This step of the workflow collects the surface energy and density of states near the Fermi level of 9 films that contain carbon, each calculated with PBEsol using GPAW 26.7.0.

| crystal | crystal structure | film | surface energy (J/m²) | DOS within 0.2 eV of the Fermi level (states/eV per atom) |
|---|---|---|---|---|
| Hf2HC(10-10) | R-3m | 3.8 Å | 2.56 | 0.878 |
| Ti8CN3(100) | Cmmm | 10.4 Å | 2.64 | 0.864 |
| Zr2CN(10-10) | R-3m | 5.7 Å | 3.45 | 0.604 |
| Sc3RuC4(100) | Immm | 8.2 Å | 2.32 | 0.591 |
| TaVC2(110) | P4/mmm | 10.8 Å | 1.65 | 0.519 |
| NbC(11-20) | P6_3/mmc | 6.2 Å | 3.31 | 0.448 |
| Hf2TaC3(10-10) | P-3m1 | 8.3 Å | 3.93 | 0.332 |
| HfTa4C5(100) | C2/m | 13.7 Å | 3.93 | 0.326 |
| NbSiC2(10-10) | P6_3mc | 13.9 Å | 1.60 | 0.280 |

For these crystals, the density of states near the Fermi level does not follow the surface energy in any clear way.